Below are the formation energy, lattice parameter a and band gap for 6 crystals of space group Cmmm that contain indium. I computed every value with WC in SIESTA 5.4.2.

\begin{tabular}{lrrr}
\hline
crystal & formation energy (eV/atom) & a (Å) & band gap (eV) \\
\hline
InTl2Cl3 & -1.03 & 5.32 & 1.37 \\
InTl2Br3 & -0.95 & 5.53 & 1.19 \\
InTl2I3 & -0.79 & 5.85 & 0.90 \\
In3Pb & 0.00 & 4.62 & 0.00 \\
GaIn3 & 0.02 & 4.59 & 0.00 \\
Al3In & 0.14 & 5.96 & 0.00 \\
\hline
\end{tabular}

I followed one element down its group: InTl2Cl3 1.37 eV, InTl2Br3 1.19 eV, InTl2I3 0.90 eV. The band gap falls at every step. As a rough rule, a larger band gap comes with a lower formation energy in these crystals.